### Results for the elastic constant C13 and shear modulus of crystals of space group P-4m2

Using MACE and MACE-MPA-0+D3(BJ), we determined the elastic constant C13 and shear modulus of 12 crystals of space group P-4m2. The table summarizes these results.

```
crystal	C13 (GPa)	shear modulus (GPa)
YGaN2	108.97	26.23
GaAlP2	75.24	42.24
GaIn3Bi2As2	44.95	15.54
YInN2	88.54	27.74
GaIn3Sb2As2	45.29	20.40
Al3BP2N2	107.39	71.70
AlInP2	74.93	39.94
In2CuAgS4	56.59	17.48
GaIn3As2P2	56.26	26.10
AlBP2	72.11	42.15
Hf4Ti2SiGeO16	144.97	67.12
AlTlSb2	44.36	16.68
```

Crystals with a higher elastic constant C13 mostly showed a higher shear modulus as well. Against this tendency, the elastic constant C13 of YGaN2 (108.97 GPa) exceeded that of GaAlP2 (75.24 GPa), while the shear modulus of YGaN2, at 26.23 GPa, was lower than that of GaAlP2, at 42.24 GPa. The extremes of the elastic constant C13 were 144.97 GPa for Hf4Ti2SiGeO16 and 44.36 GPa for AlTlSb2.